**Computed mean nearest-neighbour distance and density for crystals that contain selenium**

Below are 8 crystals that contain selenium. Their mean nearest-neighbour distance and density were calculated with r2SCAN+rVV10. The program was the unnamed code. The mean atomic mass is not a result of the calculations. It follows from the formula.

```
crystal      structure  mean atomic mass (u)  mean nearest-neighbour distance (Å)  density (g/cm³)
Pb2TeSe           R-3m                 155.2                               3.1236              8.2
In3SbTe3Se3         Pm                 108.6                               2.7807              6.3
Pt2SeSO2            Pm                  88.9                               2.2319             10.1
In2SeS              Cm                  85.2                               2.5549              5.1
VSnSe4            P2/m                  80.9                               2.5624              5.8
GeSnSeS             Pm                  75.6                               2.5596              5.2
TaSn2SeS5           Cm                  73.1                               2.4880              5.2
MoSnSeS3          P3m1                  65.0                               2.5171              5.1
```

Crystals with a higher density mostly have a higher mean atomic mass as well. The tendency does not hold for GeSnSeS and In2SeS. The density of GeSnSeS is 5.2 g/cm³, that of In2SeS is 5.1 g/cm³. The mean atomic mass of GeSnSeS is 75.6 u, that of In2SeS is 85.2 u, so it is lower for GeSnSeS. Split the table into two groups. The 4 crystals that contain tin have a mean density of 5.3 g/cm³. The rest have a mean of 7.4 g/cm³.